Results for crystals of four elements: density and density of states near the Fermi level

The following table gives calculated values for 19 crystals of four elements: the density and density of states near the Fermi level, obtained with r2SCAN in VASP. The mean atomic mass is simply worked out from the formula, not obtained from the calculations.

\begin{tabular}{lrrrr}
\hline
crystal & structure & density (g/cm³) & DOS within 0.2 eV of the Fermi level (states/eV per atom) & mean atomic mass (u) \\
\hline
AlCoCuW & P4mm & 10.933 & 0.500 & 83 \\
NbWAsC & Pmma & 10.561 & 0.505 & 91 \\
TaRuCN & P6\_3mc & 10.174 & 0.180 & 77 \\
Ti2TaAlRu4 & P4/mmm & 10.106 & 0.152 & 88 \\
ZrTaInC & P-6m2 & 9.881 & 0.346 & 100 \\
HfTiW2Si4 & Pm & 9.875 & 0.568 & 88 \\
Ni6Sn2BiSb & Pmm2 & 9.697 & 0.492 & 92 \\
NbAlRhRu & P4mm & 9.245 & 0.599 & 81 \\
ScTaCdAs & Pmmn & 8.311 & 0.559 & 103 \\
ScTaInAs & Pmmn & 8.233 & 0.443 & 104 \\
Ni3RuSiGe3 & Pm & 8.139 & 0.257 & 65 \\
SrCaTa2O6 & Imm2 & 7.614 & 0.272 & 59 \\
Zr2Nb3C2N3 & R3m & 7.592 & 0.327 & 53 \\
HfTi3Si3Ge & Pm & 6.362 & 0.267 & 60 \\
Sr2TiMoO6 & Fm-3m & 5.611 & 0.334 & 42 \\
NiCu3Se2S2 & Cmm2 & 5.050 & 0.741 & 59 \\
KScNb2O6 & I-42m & 5.004 & 0.597 & 37 \\
Cs2TeBrF6 & Fm-3m & 3.952 & 0.406 & 59 \\
ScP2S4Br & P4/mmm & 2.792 & 0.262 & 39 \\
\hline
\end{tabular}

As a tendency, a higher density goes with a higher mean atomic mass. A few crystals may depart from it. The trend does not hold for AlCoCuW and ScTaInAs. Although AlCoCuW has the higher density, 10.933 g/cm³ compared with 8.233 g/cm³, its mean atomic mass of 83 u is lower than that of ScTaInAs, 104 u. The heavier atoms of ScTaInAs do not make it denser than AlCoCuW, because they take up more room: 21.0 Å³ per atom compared with 12.7 Å³. Another case is TaRuCN against ScTaCdAs. With 10.174 g/cm³, TaRuCN has a higher density than ScTaCdAs, which has 8.311 g/cm³. Even so, the mean atomic mass of TaRuCN, 77 u, is lower than that of ScTaCdAs, 103 u. For ScTaCdAs the lower density follows from the space its atoms occupy. Each atom has 20.6 Å³, while in TaRuCN each has 12.6 Å³, and this outweighs the heavier atoms of ScTaCdAs. The density ranges from 2.792 g/cm³ for ScP2S4Br to 10.933 g/cm³ for AlCoCuW.